### Computed volume per atom and shear modulus of crystals that contain rubidium

The values of volume per atom and shear modulus in the table come from PBE+D3 calculations in CP2K on 9 crystals that contain rubidium.

```
crystal      structure  volume per atom (Å³)  shear modulus (GPa)
RbC8            P6/mmm                 13.70                   67
RbNa3F4          Pm-3m                 16.47                   20
CsRbCaZnBr6      F-43m                 33.36                   14
RbCl         rock salt                 38.39                    7
Rb2IBr          P4/mmm                 41.38                    7
CsRbCl2           R-3m                 41.92                    6
CsRb3Br2Cl2     I4/mmm                 43.16                    6
Cs3RbBr2Cl2     I4/mmm                 47.08                    5
CsRbBr2           R-3m                 48.11                    6
```

The table places RbC8 at the top in shear modulus, with 67 GPa, and Cs3RbBr2Cl2 at the bottom, with 5 GPa. Where the shear modulus is higher, the volume per atom is usually smaller.

CsRbBr2 and Cs3RbBr2Cl2 run against this tendency: CsRbBr2 has the higher shear modulus of the two (6 GPa against 5 GPa), yet its volume per atom, 48.11 Å³, is larger than that of Cs3RbBr2Cl2, 47.08 Å³. For the 5 crystals that contain caesium, the mean shear modulus is 7 GPa, while the remaining crystals average 25 GPa.